Results for crystals of three elements: formation energy, volume per atom and bulk modulus

For 11 crystals of three elements, the formation energy, volume per atom and bulk modulus were calculated with MACE-MPA-0 using MACE, and the results are given below.

| crystal | structure | formation energy (eV/atom) | volume per atom (Å³) | bulk modulus (GPa) |
|---|---|---|---|---|
| Eu2MgO3 | Immm | -2.736 | 14.27 | 100 |
| KTlI2 | P4/mmm | -1.156 | 40.26 | 14 |
| Ta2Nb3N5 | Cm | -1.091 | 10.92 | 406 |
| AlWS4 | Cmmm | -0.555 | 19.21 | 59 |
| Ta2CrC3 | Immm | -0.377 | 10.36 | 308 |
| MnFe4Pt5 | P2/m | -0.251 | 14.23 | 190 |
| CdFeTe2 | P-4m2 | -0.076 | 32.37 | 41 |
| ZrNb2Re | P2/m | -0.068 | 18.09 | 207 |
| In2AsP | P4/mmm | -0.011 | 22.22 | 71 |
| Mn3Cu3Sn2 | Amm2 | 0.082 | 14.90 | 75 |
| VNiPt | P4/mmm | 0.189 | 15.18 | 148 |

At 406 GPa, Ta2Nb3N5 showed the highest bulk modulus of the table. KTlI2 showed the lowest bulk modulus, at 14 GPa. A larger volume per atom generally went together with a lower bulk modulus. One exception was ZrNb2Re: its volume per atom was larger than that of Eu2MgO3 (18.09 Å³ against 14.27 Å³), yet its bulk modulus was higher (207 GPa against 100 GPa).